**Point defects in crystals that contain magnesium and their outward shift of the neighbours, maximum gap near the Fermi level and defect formation energy**

We have now calculated the outward shift of the neighbours, maximum gap near the Fermi level and defect formation energy for 12 point defects in crystals that contain magnesium, using r2SCAN in the unnamed code, and the results are collected in the table.

| crystal | crystal structure | defect | mean outward shift of neighbours (Å) | max. gap near the Fermi level (eV) | defect formation energy (eV) |
|---|---|---|---|---|---|
| Mg2ZnO3 | P-3m1 | Mg-on-Zn antisite, cell of 48 atoms | -0.02 | 3.910 | -2.91 |
| MgZn7O8 | Amm2 | Mg-on-Zn antisite (site 3 of 4), cell of 32 atoms | -0.01 | 1.552 | -2.44 |
| MgCdSeS | P3m1 | Mg-on-Cd antisite, cell of 36 atoms | -0.08 | 2.101 | -1.54 |
| Mg2Zn3CdO6 | P3m1 | Zn-on-Cd antisite, cell of 48 atoms | -0.10 | 2.082 | -0.53 |
| MgGaInTe4 | I-4 | In-on-Ga antisite, cell of 35 atoms | 0.16 | 1.794 | -0.11 |
| Mg2Zn4Te5Se | P3m1 | Zn-on-Mg antisite (site 1 of 2), cell of 36 atoms | -0.11 | 1.305 | 0.93 |
| Mg2Zn5O7 | R3m | Zn-on-Mg antisite (site 1 of 2), cell of 42 atoms | 0.01 | 1.445 | 2.37 |
| MgZnSn2O6 | R3 | Zn-on-Sn antisite (site 2 of 2), cell of 40 atoms | -0.01 | 2.306 | 4.45 |
| MgCdSe2 | P3m1 | Se-on-Mg antisite, cell of 36 atoms | 0.12 | 1.376 | 4.74 |
| Mg2GeSnO6 | R3 | O vacancy (site 2 of 2), cell of 39 atoms | 0.02 | 2.716 | 5.23 |
| Mg2ZnCdO4 | Pmm2 | O vacancy (site 2 of 4), cell of 31 atoms | -0.02 | 2.405 | 5.48 |
| Mg5ZnO6 | Cm | O vacancy (site 5 of 6), cell of 35 atoms | -0.02 | 2.468 | 6.26 |

The outward shift of the neighbours is largest for the In-on-Ga antisite in MgGaInTe4 and smallest for the Zn-on-Mg antisite in Mg2Zn4Te5Se, with values of 0.16 Å and -0.11 Å. The outward shift of the neighbours and the defect formation energy don't seem to be connected in any clear way here. The mean outward shift of the neighbours is -0.04 Å among the 8 crystals that contain zinc and 0.06 Å among those that don't.

The defects are neutral, and their energies are for atoms exchanged with the pure elements.